The table lists the band gap and density of 9 crystals that contain phosphorus, which I calculated with r2SCAN in VASP 6.6.1.

```
crystal            band gap (eV)  density (g/cm³)
AlTlSbP (P3m1)               0.0            5.709
Zn2PCl (P3m1)                0.0            3.640
Al2Ga2SbAs2P (C2)            1.1            4.358
Ta3NbAsP3 (Cm)               0.0           10.297
Al2GaSb2P (I-4m2)            0.7            4.239
Al2Ga2InP5 (Cm)              1.8            3.606
In5Sb2P3 (R3m)               0.0            5.150
W3P2N (P-62c)                0.0           13.159
Mo3As2P (P-62c)              0.0            8.315
```

In general, where the density is higher, the band gap tends to be smaller. This does not hold for Al2Ga2SbAs2P and Zn2PCl. With 4.358 g/cm³ against 3.640 g/cm³, Al2Ga2SbAs2P has the higher density, yet its band gap is larger: 1.1 eV against 0.0 eV. Zn2PCl and Al2Ga2InP5 are almost equal in density, at 3.640 g/cm³ and 3.606 g/cm³. Their band gaps, 0.0 eV and 1.8 eV, are clearly apart. At the top of the range in density is W3P2N with 13.159 g/cm³, at the bottom Al2Ga2InP5 with 3.606 g/cm³.